# Summary of surface energy, work function and density of states near the Fermi level for films with (010) faces that contain silicon

The following table summarises surface energy, work function and density of states near the Fermi level for 6 films with (010) faces that contain silicon. The values were computed in VASP 6.6.1 at the PBE level.

| crystal | crystal structure | film | surface energy (J/m²) | work function (eV) | DOS within 0.2 eV of the Fermi level (states/eV per atom) |
|---|---|---|---|---|---|
| NiSi(010) | Pnma | 8.5 Å | 1.8 | 4.82 | 0.39 |
| ZrTiSi4(010) | P2_1/m | 7.3 Å | 1.5 | 4.35 | 0.45 |
| TiTaSi4(010) | P2_1/m | 3.6 Å | 1.6 | 4.39 | 0.56 |
| TiVSi4(010) | P2_1/m | 5.3 Å | 1.6 | 4.56 | 0.59 |
| TiSi(010) | Cmmm | 18.8 Å | 1.2 | 3.58 | 0.67 |
| CoNiSiGe(010) | Pmn2_1 | 10.6 Å | 2.0 | 4.69 | 0.76 |

Of the crystals listed, NiSi(010) has the largest work function, at 4.82 eV, and TiSi(010) the smallest, at 3.58 eV. On the whole, the surface energy is higher where the work function is larger, although the tendency is not strict. An exception is seen for NiSi(010) and CoNiSiGe(010): NiSi(010) has the larger work function of the two (4.82 eV against 4.69 eV), yet its surface energy is lower (1.8 J/m² against 2.0 J/m²).